## Calculated change in volume per atom and distance to the site's neighbours of arsenic-doped crystals that contain tin

Below are 7 arsenic-doped crystals that contain tin. Their change in volume per atom and distance to the site's neighbours come from calculations with PBEsol in GPAW.

| crystal | crystal structure | defect | change in volume (%) | mean distance to neighbours (Å) |
|---|---|---|---|---|
| Ta6GeSn | Pm-3 | As-doped, cell of 32 atoms | −0.1 | 2.8939 |
| Ge4Sn | R3m | As-doped, cell of 30 atoms | −0.7 | 2.5026 |
| GeSn3O8 | Immm | As-doped, cell of 24 atoms | 8.4 | 2.2323 |
| Si4Ge5Sn | Cm | As-doped, cell of 30 atoms | −0.1 | 2.5021 |
| ScAuSn | half-Heusler | As-doped, cell of 24 atoms | −0.7 | 2.7753 |
| ZnSnBi2O6 | R3 | As-doped, cell of 40 atoms | 0.7 | 2.2992 |
| Si3Ge4Sn | Amm2 | As-doped, cell of 32 atoms | 0.6 | 2.5174 |

The distance to the site's neighbours is largest for As-doped Ta6GeSn, at 2.8939 Å. It is smallest for As-doped GeSn3O8, at 2.2323 Å. There is a trend in the table. Crystals with a larger change in volume per atom tend to have a smaller distance to the site's neighbours. As-doped Ta6GeSn does not fit the trend when compared with As-doped Ge4Sn. It has the larger change in volume per atom of the two (−0.1 % and −0.7 %). However, its distance to the site's neighbours is larger (2.8939 Å and 2.5026 Å).